## Films with (100) faces and their band gap and ionisation energy

I ran LDA calculations in SIESTA for 6 films with (100) faces. The table gives their band gap and ionisation energy. The crystal structures had been relaxed beforehand with HSE06, a different method from the one used here.

| crystal | crystal structure | film | band gap (eV) | ionisation energy (eV) |
|---|---|---|---|---|
| CdSn4Se5(100) | I4/m | 9.3 Å | 0.50 | 4.6 |
| AlCu2BS4(100) | I-4 | 7.6 Å | 1.16 | 5.6 |
| K2S3(100) | Cmc2_1 | 10.8 Å | 1.36 | 4.6 |
| SrCu2SiS4(100) | I-42m | 6.1 Å | 1.62 | 5.0 |
| SrO2(100) | Cmcm | 7.7 Å | 2.82 | 3.9 |
| ScHfTaO6(100) | P4_2nm | 4.8 Å | 3.88 | 7.9 |

Sorting by ionisation energy doesn't bring the band gap into any clear order. The band gap ranges from 0.50 eV for CdSn4Se5(100) to 3.88 eV for ScHfTaO6(100). Split the table by whether the crystals contain sulfur. The 3 that do average 1.38 eV in band gap, the others 2.40 eV.